The data set covers 9 single layers. Their energy above the bulk, density of states near the Fermi level and band gap are computed values, from PBE+D3(BJ) calculations run in the unnamed code.

| crystal | energy above the bulk (J/m²) | DOS within 0.2 eV of the Fermi level (states/eV per atom) | band gap (eV) |
|---|---|---|---|
| TaVS5 | 0.281 | 0.3 | 0.0 |
| TaFeSe4 | 0.515 | 0.3 | 0.0 |
| ZrTeSe | 0.487 | 0.3 | 0.0 |
| CdPtSb3 | 0.844 | 0.5 | 0.0 |
| TiBr3 | 0.257 | 0.8 | 0.0 |
| NbWSeS3 | 0.545 | 0.5 | 0.0 |
| Ti4TeSe3S4 | 0.530 | 0.3 | 0.0 |
| CoNiO4 | 0.329 | 0.4 | 0.0 |
| WMo3Te6Se2 | 0.569 | 0.3 | 0.0 |

Sorting by density of states near the Fermi level does not bring the values of energy above the bulk into any recognisable order. At 0.844 J/m², the energy above the bulk of CdPtSb3 is the highest in the table, whereas that of TiBr3, at 0.257 J/m², is the lowest.